**Overview of ionisation energy, band gap, electron affinity and mean nearest-neighbour distance in films that contain magnesium**

This table lists the ionisation energy, band gap, electron affinity and mean nearest-neighbour distance of 12 films that contain magnesium, as calculated with r2SCAN in VASP.

```
crystal          crystal structure    film  ionisation energy (eV)  band gap (eV)  electron affinity (eV)  mean nearest-neighbour distance (Å)
MgV2O6(010)                   C2/m   3.5 Å                    7.78            2.9                    4.90                                1.723
MgCdAsCl(11-20)               P3m1   6.6 Å                    5.23            1.0                    4.25                                2.488
MgPb3S4(10-10)                R-3m   3.5 Å                    4.49            0.5                    4.02                                2.560
MgHg2S3(11-20)                P3m1   4.1 Å                    6.14            2.2                    3.97                                2.420
MgGeN2(11-20)                  R3m   6.4 Å                    5.23            1.3                    3.92                                1.843
Mg2Si(311)            antifluorite  11.4 Å                    3.71            0.2                    3.53                                2.591
MgZn2CdS4(010)                  Cm   7.8 Å                    6.49            3.0                    3.45                                2.325
MgZn3CdSe5(100)               Imm2   4.1 Å                    5.99            2.6                    3.36                                2.410
Mg3Se2S(10-10)               P-3m1   6.6 Å                    4.42            1.2                    3.19                                2.434
SrMgSe2(110)                P4/mmm   8.9 Å                    4.70            1.5                    3.18                                2.806
MgCd2C3N6(010)                C2/m   5.2 Å                    5.14            2.6                    2.52                                1.460
MgF2(101)                   rutile   5.2 Å                    8.88            7.0                    1.86                                1.917
```

Mean nearest-neighbour distance ranges from 1.460 Å for MgCd2C3N6(010) to 2.806 Å for SrMgSe2(110). As a rule, a larger band gap goes with a smaller mean nearest-neighbour distance in this table, though not in every case.

One exception is MgZn3CdSe5(100): its band gap is larger than that of MgGeN2(11-20) (2.6 eV against 1.3 eV), yet its mean nearest-neighbour distance is larger (2.410 Å against 1.843 Å). The comparison of SrMgSe2(110) with MgCdAsCl(11-20) gives one more exception. Here SrMgSe2(110) shows the larger band gap, 1.5 eV against 1.0 eV, whereas its mean nearest-neighbour distance of 2.806 Å is larger than the value of 2.488 Å for MgCdAsCl(11-20).